For 18 crystals that contain arsenic, the minimum direct gaps were calculated with SCAN using VASP, and the results are collected in the table. The column for mean atomic mass was filled in from the formulas, not from the calculations.

| crystal | structure | mean atomic mass (u) | minimum direct gap (eV) |
|---|---|---|---|
| MgCdAsCl | P-6m2 | 61.77 | 0.2 |
| GaIn3As3P | Pm | 83.74 | 0.2 |
| In2AsP | P-4m2 | 83.88 | 0.4 |
| In2AsP | P3m1 | 83.88 | 0.4 |
| InBAsP | Pmn2_1 | 57.88 | 0.5 |
| In3AsP2 | P3m1 | 80.22 | 0.5 |
| Al4Sb3As | Amm2 | 68.52 | 0.8 |
| K2Be2SbAs | P-6m2 | 48.82 | 1.0 |
| Mg2AsI | R3m | 62.61 | 1.2 |
| Ga2AsP | P-4m2 | 61.34 | 1.4 |
| Na2Be2SbAs | P-6m2 | 43.45 | 1.4 |
| MgSiAs2 | I-42d | 50.56 | 1.5 |
| Li2Be2SbAs | P-6m2 | 38.10 | 1.7 |
| Ca3AsCl3 | Pm-3m | 43.07 | 2.2 |
| LiMgAs | half-Heusler | 35.39 | 2.4 |
| Li6AsP | P-6m2 | 18.44 | 2.5 |
| SrNbAsO6 | P312 | 39.05 | 2.8 |
| NaAsCO | R3m | 31.48 | 3.3 |

The minimum direct gap decreased step by step along Li2Be2SbAs 1.7 eV, Na2Be2SbAs 1.4 eV, K2Be2SbAs 1.0 eV, where only one element changed, going down its group. Across the table, the minimum direct gap was generally smaller for crystals whose mean atomic mass was higher. Comparing In3AsP2 with MgCdAsCl went against the tendency: the mean atomic mass of In3AsP2 was higher (80.22 u against 61.77 u), yet its minimum direct gap was larger (0.5 eV against 0.2 eV). Averaged over the 5 crystals that contain indium, the minimum direct gap was 0.4 eV. For the other crystals, the mean was 1.7 eV. Whether all of these crystals can be made was not settled by these calculations. Some of them exist only on paper.